## Comparison of gallium vacancies by calculated maximum shift of a host atom, maximum gap near the Fermi level and outward shift of the neighbours

Calculations with r2SCAN+D3(BJ) in VASP were carried out for 6 gallium vacancies. The resulting maximum shift of a host atom, maximum gap near the Fermi level and outward shift of the neighbours are summarized in the table.

| crystal | crystal structure | defect | max. shift of a host atom (Å) | max. gap near the Fermi level (eV) | mean outward shift of neighbours (Å) |
|---|---|---|---|---|---|
| GaInSe2 | P-3m1 | Ga vacancy, cell of 31 atoms | 1.14 | 0.608 | -0.54 |
| Ga2In2Se3S | P3m1 | Ga vacancy (site 1 of 2), cell of 31 atoms | 0.58 | 0.600 | -0.04 |
| Ga8Te2Se3S3 | P1 | Ga vacancy (site 5 of 8), cell of 31 atoms | 1.20 | 0.974 | -0.24 |
| Ga4Se3S | P3m1 | Ga vacancy (site 1 of 8), cell of 47 atoms | 2.22 | 1.410 | -0.65 |
| NbGaSe2S2 | Pm | Ga vacancy, cell of 23 atoms | 0.63 | 0.287 | -0.17 |
| Ga3InS4 | P3m1 | Ga vacancy (site 2 of 3), cell of 31 atoms | 0.69 | 1.020 | 0.00 |

The largest maximum shift of a host atom in the table is found for the Ga vacancy in Ga4Se3S (2.22 Å), and the smallest maximum shift of a host atom for the Ga vacancy in Ga2In2Se3S (0.58 Å). A broad positive relation between maximum gap near the Fermi level and maximum shift of a host atom is seen: the crystals with a larger maximum gap near the Fermi level mostly show a larger maximum shift of a host atom. An exception to this tendency is provided by the Ga vacancy in Ga2In2Se3S and the Ga vacancy in NbGaSe2S2: the Ga vacancy in Ga2In2Se3S has the larger maximum gap near the Fermi level of the two (0.600 eV against 0.287 eV), yet its maximum shift of a host atom (0.58 Å) is smaller than that of the Ga vacancy in NbGaSe2S2 (0.63 Å). Averaged over the 3 crystals that contain indium, the maximum shift of a host atom is 0.80 Å. For the other crystals, the average is 1.35 Å.